### Formation energy and bulk modulus across a set of crystals of two elements

For 17 crystals of two elements, the formation energy and bulk modulus were calculated with PBEsol using VASP, and the results are collected in the following table.

| crystal | structure | formation energy (eV/atom) | bulk modulus (GPa) |
|---|---|---|---|
| ZnTe | P6_422 | −0.274 | 55 |
| SrSi2 | I4_1/amd | −0.430 | 59 |
| Si2Sn | I4/mmm | 0.294 | 65 |
| YTe | WC type | −1.354 | 66 |
| YAl3 | Cu3Au type | −0.450 | 81 |
| GaP | WC type | 0.075 | 85 |
| GeAs3 | Im-3m | 0.061 | 87 |
| Au2Pb | cubic Laves | −0.062 | 106 |
| NiAs2 | fluorite | −0.171 | 129 |
| Ti3Sb | Pm-3n | −0.440 | 130 |
| TaP4 | P4/mmm | −0.281 | 136 |
| MgRu2 | cubic Laves | 0.229 | 181 |
| NiPd | P4/nmm | 0.022 | 210 |
| YOs2 | P6_3/mmc | −0.296 | 233 |
| Ta2Co | I4/mcm | −0.267 | 241 |
| Rh5Mo | P-62m | −0.176 | 302 |
| OsRe7 | P-6m2 | −0.031 | 408 |

Neither a rising nor a falling tendency of the formation energy with the bulk modulus can be made out in these data. Averaged over the 3 crystals that contain yttrium, the formation energy is −0.700 eV/atom, compared with −0.104 eV/atom for the others. Of the crystals listed, Si2Sn has the highest formation energy (0.294 eV/atom), while the lowest formation energy belongs to YTe (−1.354 eV/atom). Comparing Si2Sn with YTe is instructive here: their bulk modulus differs only slightly, 65 GPa against 66 GPa, while their formation energy is clearly different, 0.294 eV/atom against −1.354 eV/atom.